# Results for crystals of four elements: Debye temperature, band gap and mean nearest-neighbour distance

This table records the Debye temperature, band gap and mean nearest-neighbour distance obtained for 9 crystals of four elements. All values were calculated with LDA in CP2K 2026.2.

| crystal | structure | elastic Debye temperature (K) | band gap (eV) | mean nearest-neighbour distance (Å) |
|---|---|---|---|---|
| ZnPb2Te2S | P-3m1 | 181 | 0.00 | 2.876 |
| AlGaIn2Sb4 | Pmm2 | 235 | 0.16 | 2.682 |
| Ag2HgSiTe4 | I-42m | 166 | 0.00 | 2.618 |
| Ca6BiSbN2 | Fm-3m | 407 | 0.20 | 2.590 |
| Ga3InSb3As | Cm | 257 | 0.00 | 2.561 |
| ZrTiCo2P2 | P-4m2 | 558 | 1.17 | 2.360 |
| Zn2SiGeP4 | I-4 | 474 | 1.09 | 2.271 |
| ScAlBi2O6 | P-6m2 | 377 | 1.02 | 2.030 |
| Al3BP2N2 | P-4m2 | 820 | 0.21 | 1.939 |

As a tendency, the Debye temperature was higher for crystals with a larger band gap. One exception was Zn2SiGeP4: its band gap was larger than that of Al3BP2N2 (1.09 eV against 0.21 eV), yet its Debye temperature was lower (474 K against 820 K).